### Calculated maximum atomic spin moment and density of states near the Fermi level of point defects in crystals that contain oxygen

The following table gives maximum atomic spin moment and density of states near the Fermi level for 7 point defects in crystals that contain oxygen. These are calculated values, obtained with SIESTA at the PBE level. All structures were first relaxed at the PBEsol level.

```
crystal    crystal structure                                     defect  max. spin moment of an atom (μB)  DOS within 0.4 eV of the Fermi level (states/eV per atom)
BaRuO3      cubic perovskite                 Pb-doped, cell of 35 atoms                              0.96                                                        0.6
Ba2MnFeO6             P4/mmm                                    4.17% F                              3.02                                                        0.3
Cr3WO8                  Cmmm          Li interstitial, cell of 25 atoms                              2.54                                                        0.3
VO2                 P4_2/mnm           H interstitial, cell of 25 atoms                              1.16                                                        0.4
Fe3Co3O8                R-3m                 Ni-doped, cell of 28 atoms                              3.59                                                        0.6
BeCu3O4                 P3m1                                    6.25% N                              0.01                                                        0.8
MnInO3              P6_3/mmc  O vacancy (4-fold site), cell of 29 atoms                              3.98                                                        0.2
```

- On the whole, crystals with a larger maximum atomic spin moment have a lower density of states near the Fermi level.
- Compare Ni-doped Fe3Co3O8 with the Li interstitial in Cr3WO8: maximum atomic spin moment 3.59 μB against 2.54 μB, density of states near the Fermi level 0.6 states/eV per atom against 0.3 states/eV per atom. Here the larger maximum atomic spin moment comes with a higher density of states near the Fermi level, contrary to the tendency.
- BeCu3O4 with 6.25% N shows the highest density of states near the Fermi level in the table, at 0.8 states/eV per atom, whilst the O vacancy in MnInO3 shows the lowest, at 0.2 states/eV per atom.